Below are 6 films with (110) faces that contain selenium with their ionisation energy, electron affinity and band gap. All values are calculated: PBEsol+D3(BJ), run in GPAW 26.7.0. The structures were relaxed beforehand with PBE.

| crystal | crystal structure | film | ionisation energy (eV) | electron affinity (eV) | band gap (eV) |
|---|---|---|---|---|---|
| ZnBeSe2(110) | I-42d | 7.8 Å | 5.938 | 3.3 | 2.66 |
| GaAgSe2(110) | I-42d | 8.6 Å | 5.705 | 4.4 | 1.27 |
| Cd5Te3Se2(110) | – | 12 Å, Se at the surface | 5.476 | 4.5 | 0.99 |
| Hg3TeSe2(110) | – | 7 Å, Se at the surface | 5.424 | 4.9 | 0.51 |
| InCuSe2(110) | I-42d | 8.3 Å | 5.066 | 4.5 | 0.57 |
| ZnSe(110) | zinc blende | 6.1 Å | 5.755 | 3.8 | 1.93 |

Crystals with a larger electron affinity mostly have a smaller band gap.